# Calculated minimum optical phonon frequency, density, shear modulus and elastic constant C12 for crystals of four elements

We ran PET-OMAD-S calculations in UPET 0.3.1 on 10 crystals of four elements, and what you see in the table are the resulting minimum optical phonon frequency, density, shear modulus and elastic constant C12.

```
crystal,min. optical phonon at Γ (cm⁻¹),density (g/cm³),shear modulus (GPa),C12 (GPa)
Zr2VCN2 (P3m1),144.3,6.967,147.9,140.6
Nb3AlPtMo3 (R3),105.2,10.252,94.1,137.0
GaInB2N4 (R3m),86.2,5.773,68.0,208.0
Y2ScGaN4 (R-3m),75.3,5.913,71.7,136.5
GaInSbN (P3m1),52.2,6.205,17.8,64.4
ZnBeCdTe3 (P3m1),31.2,5.633,20.3,29.9
Mg4TeSe2S (P3m1),26.0,3.210,11.3,40.3
LaSc2S4I (P4/mmm),18.6,3.354,12.7,53.9
Cs2ScCuCl6 (P-3m1),-32.7,3.627,7.3,11.2
Li2TaAsO6 (P4/m),-219.2,5.885,112.7,134.8
```

Among these crystals, GaInB2N4 has the highest elastic constant C12, 208.0 GPa, while Cs2ScCuCl6 has the lowest, 11.2 GPa. Now compare elastic constant C12 with shear modulus: crystals with a higher elastic constant C12 mostly have a higher shear modulus too. If you compare GaInB2N4 with Li2TaAsO6, it goes against the trend. GaInB2N4 has the higher elastic constant C12 (208.0 GPa against 134.8 GPa), and still its shear modulus (68.0 GPa) is lower than that of Li2TaAsO6 (112.7 GPa). Likewise for LaSc2S4I and ZnBeCdTe3: LaSc2S4I comes with the higher elastic constant C12 (53.9 GPa versus 29.9 GPa), and still the shear modulus of LaSc2S4I is lower than that of ZnBeCdTe3, 12.7 GPa as opposed to 20.3 GPa. The 4 crystals that contain nitrogen have a mean elastic constant C12 of 137.4 GPa, and the rest have one of 67.8 GPa.

The table lists imaginary phonon frequencies as negative numbers. So wherever a negative value shows up, the structure is not stable in this form.